### Films with (001) faces and their ionisation energy, band gap and electron affinity

Calculations with LDA in SIESTA gave the ionisation energy, band gap and electron affinity of 12 films with (001) faces. The table shows the results.

| crystal | crystal structure | film | ionisation energy (eV) | band gap (eV) | electron affinity (eV) |
|---|---|---|---|---|---|
| TaNO(001) | P2_1/c | 5.1 Å | 7.06 | 1.815 | 5.242 |
| NbInO4(001) | P2/c | 5.1 Å | 7.04 | 2.399 | 4.636 |
| TiO2(001) | C2/m | 6.3 Å | 7.03 | 2.548 | 4.483 |
| Sn(001) | diamond | 8.2 Å, H-capped | 5.04 | 0.942 | 4.097 |
| Si(001) | diamond | 8.2 Å, H-capped | 5.20 | 1.332 | 3.865 |
| Ge(001) | diamond | 7.1 Å, H-capped | 4.99 | 1.510 | 3.482 |
| Hf3Ta2O10(001) | – | 8 Å, Ta at the surface | 3.61 | 0.321 | 3.287 |
| HfO2(001) | – | 8 Å, Hf at the surface | 5.34 | 3.163 | 2.178 |
| CaCl2(001) | – | 10 Å, Ca at the surface | 6.69 | 4.950 | 1.744 |
| MgF2(001) | rutile | 13.8 Å | 7.74 | 6.154 | 1.586 |
| CaSO4(001) | Cmcm | 7.0 Å | 7.20 | 5.792 | 1.407 |
| MgO(001) | rock salt | 8.5 Å | 5.35 | 4.005 | 1.342 |

The ionisation energy is highest for MgF2(001), at 7.74 eV. It is lowest for Hf3Ta2O10(001), at 3.61 eV. The ionisation energy and the band gap tend to rise together. A higher ionisation energy usually goes with a larger band gap. TaNO(001) and MgO(001) go against this trend. TaNO(001) has the higher ionisation energy of the two, 7.06 eV against 5.35 eV. Yet its band gap is smaller: 1.815 eV against 4.005 eV. TaNO(001) and CaSO4(001) have nearly the same ionisation energy, 7.06 eV and 7.20 eV. Their band gap differs clearly: 1.815 eV against 5.792 eV.